The table below lists the ionisation energy, mean nearest-neighbour distance and electron affinity of 8 films with (010) faces, as calculated with LDA in SIESTA 5.4.2.

```
crystal       crystal structure    film  ionisation energy (eV)  mean nearest-neighbour distance (Å)  electron affinity (eV)
LiGaO2(010)              Pna2_1   9.6 Å                   6.790                                1.832                    3.94
SnS(010)                   Pnma   4.0 Å                   5.293                                2.583                    4.12
MgZnO2(010)                  Cm   6.5 Å                   5.807                                1.898                    3.53
SnSiO4(010)                Cmmm   6.4 Å                   7.835                                1.843                    6.31
HfO2(010)                P2_1/c   7.8 Å                   3.788                                1.989                    1.56
SrW2O6(010)                C2/m  13.2 Å                   6.016                                1.929                    4.73
Ca2SnO4(010)               Pbam   9.7 Å                   5.360                                2.121                    2.65
Zn2SeS(010)              Pmc2_1  20.5 Å                   5.986                                2.338                    4.18
```

The smallest mean nearest-neighbour distance was calculated for LiGaO2(010), 1.832 Å, whereas SnS(010) reaches the largest mean nearest-neighbour distance in the set, 2.583 Å. An inverse relation between mean nearest-neighbour distance and ionisation energy is observed: a larger mean nearest-neighbour distance mostly goes with a lower ionisation energy. Compare Zn2SeS(010) and HfO2(010): the mean nearest-neighbour distance is larger for Zn2SeS(010) (2.338 Å against 1.989 Å), whereas the ionisation energy of Zn2SeS(010) is higher (5.986 eV against 3.788 eV). This does not follow the tendency.